For 6 point defects in crystals that contain nitrogen the table gives gap between filled and empty levels and maximum atomic spin moment, each value calculated at the B3LYP level with the unnamed plane-wave code. The starting point is a set of structures relaxed with PBEsol, a different method from the one behind these results.

```
crystal  crystal structure                            defect  gap between filled and empty levels (eV)  max. spin moment of an atom (μB)
ScAlN2                P3m1  N interstitial, cell of 37 atoms                                       2.1                               0.2
ScInN2                  Cm         C-doped, cell of 36 atoms                                       1.9                               0.5
Si2N2O              Cmc2_1      Si vacancy, cell of 29 atoms                                       1.8                               0.6
Li2MnN2              P-3m1         O-doped, cell of 45 atoms                                       0.1                               2.7
GaAlN2               P-4m2        Zn-doped, cell of 32 atoms                                       0.0                               0.1
NiCN2                 Cmcm      Ni vacancy, cell of 31 atoms                                       0.0                               1.6
```

Of all the crystals here, the maximum atomic spin moment is largest for O-doped Li2MnN2 (2.7 μB) and smallest for Zn-doped GaAlN2 (0.1 μB). Sorting by gap between filled and empty levels leaves the maximum atomic spin moments scattered, so for this set there is no clear link between them.